### Calculated surface energy and work function of films with (10-10) faces

The table lists the surface energy and work function of 11 films with (10-10) faces, all calculated with PBE in GPAW.

| crystal | crystal structure | film | surface energy (J/m²) | work function (eV) |
|---|---|---|---|---|
| Au(10-10) | hcp | 5.0 Å | 0.6 | 5.508 |
| NbMnAs2(10-10) | P-3m1 | 6.2 Å | 1.0 | 4.761 |
| WC(10-10) | NiAs type | 12.6 Å | 2.5 | 4.619 |
| W2MoN3(10-10) | P-62m | 8.6 Å | 1.9 | 4.562 |
| ZrGe(10-10) | NiAs type | 9.9 Å | 1.1 | 4.318 |
| Hf(10-10) | hcp | 8.3 Å | 1.9 | 3.857 |
| HfN(10-10) | NiAs type | 10.9 Å | 2.1 | 3.790 |
| LiAg(10-10) | R-3m | 5.1 Å | 0.7 | 3.543 |
| Mg5In(10-10) | P-62m | 9.6 Å | 0.7 | 3.490 |
| YAlPd(10-10) | P-62m | 18.6 Å | 1.4 | 3.041 |
| BaCu(10-10) | P6_3/mmc | 11.6 Å | 0.6 | 2.646 |

For these crystals, the surface energy and the work function appear unrelated.